For 11 films with (11-20) faces, we calculated the ionisation energy, electron affinity and minimum direct gap with HSE06@PBE, using GPAW 26.7.0, and collect the results in the following table. Before these calculations, the structures were relaxed with a different method, PBEsol.

```
crystal          crystal structure    film  ionisation energy (eV)  electron affinity (eV)  minimum direct gap (eV)
Na4HgP2(11-20)                R-3m   5.0 Å                   3.338                   2.000                      1.6
Li3AgPCl(11-20)                R3m   7.1 Å                   4.975                   2.382                      2.6
LaAlH6(11-20)                 R-3m  16.1 Å                   5.891                   2.687                      3.8
MgSiN2(11-20)                  R3m   9.2 Å                   5.617                   2.740                      2.9
MgZnO2(11-20)                 P3m1   6.5 Å                   7.271                   3.269                      4.0
BN(11-20)                 wurtzite   3.8 Å                   7.081                   3.518                      4.2
GaBN2(11-20)                   R3m   4.3 Å                   5.899                   3.852                      2.1
Cd2TeSe(11-20)                P3m1  11.1 Å                   5.879                   3.906                      2.0
GaAlAs2(11-20)                 R3m  16.0 Å                   5.485                   3.943                      1.8
InAlN2(11-20)                  R3m   9.9 Å                   6.028                   4.065                      2.0
AlGaO3(11-20)                  R-3   9.8 Å                   8.397                   4.317                      4.1
```

In most cases, a higher ionisation energy goes together with a larger minimum direct gap. InAlN2(11-20) is an exception to this trend: its ionisation energy is higher than that of MgSiN2(11-20) (6.028 eV against 5.617 eV), yet its minimum direct gap is smaller (2.0 eV against 2.9 eV).

The tendency is broken again by Cd2TeSe(11-20) and Li3AgPCl(11-20). For Cd2TeSe(11-20) we find a higher ionisation energy than for Li3AgPCl(11-20), namely 5.879 eV against 4.975 eV, and yet a minimum direct gap of 2.0 eV, which is smaller than the 2.6 eV found for Li3AgPCl(11-20). The ionisation energy hardly distinguishes LaAlH6(11-20) (5.891 eV) from GaBN2(11-20) (5.899 eV), but the minimum direct gap does: 3.8 eV against 2.1 eV. The minimum direct gap ranges from 1.6 eV for Na4HgP2(11-20) to 4.2 eV for BN(11-20).